Data on crystals that contain calcium: density and volume per atom

This table gives density and volume per atom for 10 crystals that contain calcium. They were computed in SevenNet at the SevenNet-l3i5+D3(BJ) level. The mean atomic mass is taken from the formula rather than from the calculations.

```
crystal,mean atomic mass (u),density (g/cm³),volume per atom (Å³)
BaCaHf2O6 (P4/mmm),63.04,7.4,14.10
CaTi2PbO6 (I-42m),43.90,6.2,11.74
Ca4Bi2O (I4/mmm),84.90,5.5,25.76
BaCaZr2O6 (I-42m),45.59,5.3,14.15
BaCaZr2O6 (P4/mmm),45.59,5.2,14.67
BaCaTi2O6 (P4/mmm),36.91,5.0,12.18
SrCaZr2O6 (Imm2),40.61,4.9,13.70
CaLaScO4 (I4mm),41.13,4.6,14.83
CaF2 (rutile),26.02,2.7,16.04
CaS (rock salt),36.07,2.7,22.42
```

Going down the group gives a density that rises throughout: BaCaTi2O6 5.0 g/cm³, BaCaZr2O6 (P4/mmm) 5.2 g/cm³, BaCaHf2O6 7.4 g/cm³. The density and the mean atomic mass tend to rise together: a higher density usually goes with a higher mean atomic mass. BaCaTi2O6 departs from this pattern relative to CaLaScO4. Its density is higher, 5.0 g/cm³ against 4.6 g/cm³, while its mean atomic mass is lower, 36.91 u against 41.13 u. Although its atoms are heavier, CaLaScO4 is less dense than BaCaTi2O6. The reason is the volume per atom: 14.83 Å³ for CaLaScO4 against 12.18 Å³ for BaCaTi2O6. Density is mean atomic mass over volume per atom, and here the volume outweighs the mass.